The table below lists the formation energy and volume per atom of 10 crystals of space group P-4m2, calculated with PBEsol in GPAW. The mean atomic mass is not a calculated result. It follows directly from the formula.

```
crystal      formation energy (eV/atom)  volume per atom (Å³)  mean atomic mass (u)
GeC3                              0.836                  8.57                  27.2
Fe2Co2Ni7Cu                      -0.019                 10.64                  58.7
Co2Ni3Cu3                         0.095                 10.79                  60.6
FeCo3Cu3Mo                        0.164                 11.38                  64.9
NbW7                              0.073                 16.12                 172.5
HfMoS4                           -0.783                 18.22                  67.1
BeSnS2                           -0.459                 20.95                  48.0
YNbSe4                           -0.925                 23.54                  82.9
HfSnSe4                          -0.627                 24.29                 102.2
HgPbSe2                          -0.212                 33.73                 141.4
```

HgPbSe2 has the largest volume per atom, 33.73 Å³, and GeC3 the smallest, 8.57 Å³. There is a clear tendency in the table. Crystals whose formation energy is higher usually have a volume per atom that is smaller. An exception is HgPbSe2: its formation energy is higher than that of HfMoS4 (-0.212 eV/atom against -0.783 eV/atom), yet its volume per atom is larger (33.73 Å³ against 18.22 Å³). The 3 crystals that contain selenium have a mean volume per atom of 27.19 Å³, the others one of 13.81 Å³.